Calculated quantities: maximum shift of a host atom, defect formation energy and outward shift of the neighbours. Set: 6 point defects in crystals that contain tungsten. Method: LDA. Program: Quantum ESPRESSO 7.5.

\begin{tabular}{lrrrrr}
\hline
crystal & crystal structure & defect & max. shift of a host atom (Å) & defect formation energy (eV) & mean outward shift of neighbours (Å) \\
\hline
NbWO4 & Cmmm & W vacancy, cell of 23 atoms & 0.26 & 1.79 & 0.140 \\
TaWS4 & – & W vacancy, sheet, cell of 35 atoms & 0.22 & 6.20 & 0.016 \\
Ti3WN4 & P-3m1 & N vacancy (next to 6 Ti), cell of 31 atoms & 0.05 & 4.36 & 0.041 \\
WMoSi3Ge & P4mm & Si-on-Ge antisite, cell of 24 atoms & 0.03 & -0.58 & -0.020 \\
WMo2Si6 & C222 & Mo-on-W antisite, cell of 36 atoms & 0.01 & -0.55 & -0.004 \\
Nb2W2Mo & I4/mmm & W-on-Mo antisite, cell of 25 atoms & 0.01 & 0.16 & 0.006 \\
\hline
\end{tabular}

The data show a tendency for a higher defect formation energy to go with a larger outward shift of the neighbours. The W vacancy in TaWS4 and the W vacancy in NbWO4 deviate from this tendency. The W vacancy in TaWS4 has the higher defect formation energy of the two (6.20 eV against 1.79 eV), yet its outward shift of the neighbours is smaller than that of the W vacancy in NbWO4 (0.016 Å against 0.140 Å).